# Films with (001) faces, calculated density of states near the Fermi level and work function

For 11 films with (001) faces, the density of states near the Fermi level and work function were calculated with PBEsol in VASP. The values are given below.

```
crystal,crystal structure,film,DOS within 0.2 eV of the Fermi level (states/eV per atom),work function (eV)
Y(001),–,"8 Å, Y at the surface",2.4,2.93
V3Si4As2(001),C222,19.3 Å,0.5,4.36
Ta6Mo(001),C2/m,14.5 Å,1.1,3.85
NbPt2(001),Immm,4.2 Å,1.0,5.49
Ga4Ni3(001),C2/m,13.7 Å,0.5,4.44
WMo(001),P2_1/m,20.5 Å,0.7,4.39
HfNi(001),–,"8 Å, Hf at the surface",0.9,4.10
NiPt3(001),C2/c,6.6 Å,1.8,5.69
HfTa2C3(001),Cmcm,9.0 Å,0.2,3.52
PdF2(001),rutile,6.9 Å,0.9,5.49
WSiGe(001),C2/m,18.1 Å,0.4,4.90
```

Of all entries, the work function is largest for NiPt3(001), at 5.69 eV, and smallest for Y(001), at 2.93 eV. No clear relation between the density of states near the Fermi level and the work function is seen in this table.